**Calculated formation energy and band gap for crystals that contain sodium**

Below, the table shows the formation energy and band gap of 14 crystals that contain sodium, as we calculate them with LDA in SIESTA 5.4.2.

| crystal | structure | formation energy (eV/atom) | band gap (eV) |
|---|---|---|---|
| NaNbO3 | P4/mbm | -2.883 | 1.57 |
| NaZnHCl2 | Pmmm | -1.179 | 2.11 |
| NaMgF3 | Cmcm | -3.658 | 6.88 |
| Na3LiO2 | Pn-3m | -1.558 | 2.63 |
| NaTi3Se6 | P-3m1 | -1.238 | 0.00 |
| NaZnF3 | Pnma | -2.780 | 4.16 |
| Na2TaNbO6 | P4/m | -2.970 | 1.83 |
| NaTaS3 | Amm2 | -1.124 | 0.00 |
| Na7LiS4 | P-43m | -1.244 | 2.66 |
| Na2Au2TeSe | P4mm | -0.434 | 0.00 |
| KNaLi2Te2 | Pmma | -1.094 | 2.08 |
| Na5LiS6 | Amm2 | -1.014 | 0.35 |
| NaTaO3 | P4/mbm | -3.058 | 2.19 |
| NaGaTe2 | I-42d | -0.544 | 1.44 |

Crystals with a higher formation energy tend to have a smaller band gap. Compared with Na2TaNbO6, Na7LiS4 goes against the trend. It has a higher formation energy, -1.244 eV/atom instead of -2.970 eV/atom, and still its band gap of 2.66 eV is larger than the 1.83 eV of Na2TaNbO6. LDA usually gives band gaps that are smaller than the measured values.